Defect formation energy, outward shift of the neighbours and maximum gap near the Fermi level of oxygen vacancies

Listed here are 10 oxygen vacancies and their defect formation energy, outward shift of the neighbours and maximum gap near the Fermi level, each value calculated by the unnamed code with PBEsol.

| crystal | crystal structure | defect | defect formation energy (eV) | mean outward shift of neighbours (Å) | max. gap near the Fermi level (eV) |
|---|---|---|---|---|---|
| Zn2CdO3 | Cmc2_1 | O vacancy (site 2 of 3), cell of 23 atoms | 2.978 | -0.1 | 0.9 |
| ScNbGe2O8 | I-4 | O vacancy (site 1 of 2), cell of 23 atoms | 3.760 | -0.3 | 1.5 |
| MgZn7O8 | Amm2 | O vacancy (site 1 of 5), cell of 31 atoms | 3.794 | -0.2 | 1.7 |
| ZnO | P4_2/mnm | O vacancy, +3% biaxial strain in the (001) plane, cell of 31 atoms | 3.909 | -0.1 | 1.6 |
| YAlIn2O6 | R3 | O vacancy (site 2 of 2), cell of 39 atoms | 4.526 | 0.0 | 1.8 |
| BaSr2Ti3O9 | P-3m1 | O vacancy (site 2 of 2), cell of 29 atoms | 5.244 | 0.2 | 2.0 |
| AlGaO3 | R32 | O vacancy (site 2 of 2), cell of 39 atoms | 6.237 | 0.0 | 2.5 |
| Mg5ZnO6 | Cm | O vacancy (site 2 of 6), cell of 35 atoms | 6.256 | 0.0 | 1.4 |
| La2O3 | P-3m1 | O vacancy (6-fold site), cell of 29 atoms | 6.328 | 0.1 | 3.0 |
| Mg3Zn2O5 | R-3m | O vacancy (next to 6 Mg), cell of 39 atoms | 6.719 | 0.0 | 0.9 |

Outward shift of the neighbours spans from -0.3 Å for the O vacancy in ScNbGe2O8 to 0.2 Å for the O vacancy in BaSr2Ti3O9. Crystals with a larger outward shift of the neighbours mostly have a higher defect formation energy, with some exceptions. One exception: the outward shift of the neighbours of the O vacancy in BaSr2Ti3O9 is larger than that of the O vacancy in Mg3Zn2O5, 0.2 Å against 0.0 Å, yet its defect formation energy, 5.244 eV, is lower than 6.719 eV. The defect energies are for neutral defects, with atoms exchanged with the pure elements.